Below are calculated values of formation energy and elastic constant C11 for 10 crystals that contain copper. The calculations used PET-OMat-S in UPET.

| crystal | structure | formation energy (eV/atom) | C11 (GPa) |
|---|---|---|---|
| Fe2CuAuAs2 | P-4m2 | 0.1933 | 12.2 |
| MgCuTe2 | P3m1 | −0.3769 | 48.4 |
| VZnCu2S4 | I-4 | −0.5732 | 96.4 |
| FeCu3Si4 | R3 | 0.0526 | 133.4 |
| CoNiCuSn | F-43m | 0.0701 | 134.3 |
| ZnNiCuPd | F-43m | −0.2241 | 167.9 |
| Al4CoNiCu2 | P4/mmm | −0.4295 | 175.7 |
| CuW2 | fluorite | 1.0883 | 230.5 |
| Co2Ni2CuPd | P3m1 | 0.0777 | 311.2 |
| Mn2NiCu | R3m | 0.0464 | 317.8 |

The elastic constant C11 ranges from 12.2 GPa for Fe2CuAuAs2 to 317.8 GPa for Mn2NiCu. Knowing the formation energy of a crystal in this table says little about its elastic constant C11. Averaged over the 5 crystals that contain nickel, the elastic constant C11 is 221.4 GPa. Averaged over all others, it is 104.2 GPa.